**Table of elastic constant C11, elastic constant C12, maximum zone-centre phonon frequency without LO shift and mean nearest-neighbour distance for crystals that contain germanium**

The table lists the elastic constant C11, elastic constant C12, maximum zone-centre phonon frequency without LO shift and mean nearest-neighbour distance of 11 crystals that contain germanium, as calculated with vdW-DF-cx in SIESTA.

```
crystal     structure  C11 (GPa)  C12 (GPa)  max. phonon at Γ, no LO shift (cm⁻¹)  mean nearest-neighbour distance (Å)
SrMgGe   half-Heusler      82.93       12.5                                209.10                                3.036
BaMgGe   half-Heusler      72.08       14.8                                189.81                                3.156
GeSnPb2         P-4m2      59.04       20.9                                177.39                                2.829
Mg2Ge    antifluorite     112.78       22.1                                264.83                                2.785
GePbSeS           R3m     102.87       26.8                                202.73                                2.832
GeSn      zinc blende      80.55       37.2                                232.80                                2.679
SiGe      zinc blende     128.34       47.5                                407.64                                2.425
GePbO2           P4mm      89.74       84.3                                428.25                                2.168
GePbO2         P4/nmm      85.33       85.3                                499.89                                2.199
HfNiGe   half-Heusler     248.29       90.3                                240.31                                2.521
ZnGeN2            R3m     274.68      118.9                                752.91                                1.893
```

In general, the elastic constant C11 is higher where the elastic constant C12 is higher. An exception is found for GePbO2 (P4/nmm) and Mg2Ge: the elastic constant C12 of GePbO2 (P4/nmm) is higher (85.3 GPa against 22.1 GPa), yet its elastic constant C11 is lower (85.33 GPa against 112.78 GPa). The elastic constant C11 of ZnGeN2, 274.68 GPa, is the highest value in the table. At the other end, 59.04 GPa is obtained for GeSnPb2.